**Calculated band gaps of crystals that contain zinc**

The table lists the band gaps of 15 crystals that contain zinc, calculated with vdW-DF-C09 in SIESTA 5.4.2. The geometries used here come from an earlier relaxation with PBE. The column for mean atomic mass follows directly from each formula and involves no calculation of the crystal.

```
crystal     structure  band gap (eV)  mean atomic mass (u)
Mg3ZnO4          C2/m            3.1                  25.3
ZnSiO3           Ibam            3.4                  28.3
Zn2Al3GaO8         Cm            2.2                  29.2
ZnCr2O4        spinel            0.9                  33.3
MgZn2O3          P3m1            1.3                  33.8
MgZn3O4          P3m1            1.2                  35.6
MgZnCdO3         P3m1            0.5                  41.7
ZnGeO2         P4/nmm            0.0                  42.5
ZnCr2S4        spinel            0.0                  42.5
ZnCr2Se4       spinel            0.2                  69.3
Mn2ZnPd        P4/mmm            0.0                  70.4
MnZnPb2O4      P4/mmm            0.0                  74.8
ZnCdSe2          R-3m            0.0                  83.9
ScZn3Ag4        Im-3m            0.0                  84.1
ZnCdTe2          R-3m            0.0                 108.2
```

The series ZnCr2O4 0.9 eV, ZnCr2S4 0.0 eV, ZnCr2Se4 0.2 eV replaces one element by the next one down its group. The band gap does not change monotonically. As a rule, the mean atomic mass is lower for the crystals whose band gap is larger. ZnCr2Se4 departs from the tendency relative to ZnGeO2: a larger band gap (0.2 eV against 0.0 eV) with a higher mean atomic mass (69.3 u against 42.5 u). Mean band gap: 1.4 eV for the 9 crystals that contain oxygen, 0.0 eV for the rest.